## Crystals that contain selenium: band gaps

Calculation setup: PBE, code GPAW 26.7.0. The table gives band gaps for 20 crystals that contain selenium. Structures were not relaxed at this level but taken from a PBEsol relaxation. Unlike the other columns, mean atomic mass follows from the formula and was not calculated. Not all of these crystals are necessarily makeable. The calculations don't address that, and some exist only on paper.

| crystal | structure | mean atomic mass (u) | band gap (eV) |
|---|---|---|---|
| NbV2WSe8 | Imm2 | 84.2 | 0.00 |
| Li2VSe2 | I222 | 44.6 | 0.00 |
| ZrHfSe4 | R-3m | 97.6 | 0.00 |
| Cu2GeSe3 | Imm2 | 72.8 | 0.00 |
| ZnHgSe2 | R-3m | 106.0 | 0.00 |
| GeSe | rock salt | 75.8 | 0.00 |
| Zn2SnSeS2 | Imm2 | 65.4 | 0.00 |
| Sn4Pb6Te6Se3S | C2 | 137.6 | 0.00 |
| CsLaTi2Se6 | P-6m2 | 84.1 | 0.00 |
| YAgSeO | R3m | 72.9 | 0.16 |
| Y2HSe2I | Pmm2 | 77.3 | 0.20 |
| Pb3SeS2 | P-3m1 | 127.4 | 0.23 |
| MgZnSe2 | R-3m | 61.9 | 0.36 |
| MgPbTeSe | R3m | 109.5 | 0.44 |
| SnSeS | Cm | 76.6 | 0.47 |
| RuSe2 | Pnnm | 86.3 | 0.63 |
| Cd4Te3Se | P6_3mc | 113.9 | 0.70 |
| ScZn2Se3F | P-6m2 | 61.7 | 0.99 |
| MgZn2CdSe4 | P3m1 | 72.9 | 1.03 |
| TaAg3Se4 | P-43m | 102.6 | 1.56 |

MgZnSe2 and ScZn2Se3F have nearly the same mean atomic mass (61.9 u and 61.7 u) but clearly different band gap (0.36 eV and 0.99 eV). Mean atomic mass and band gap show no clear relation in this table.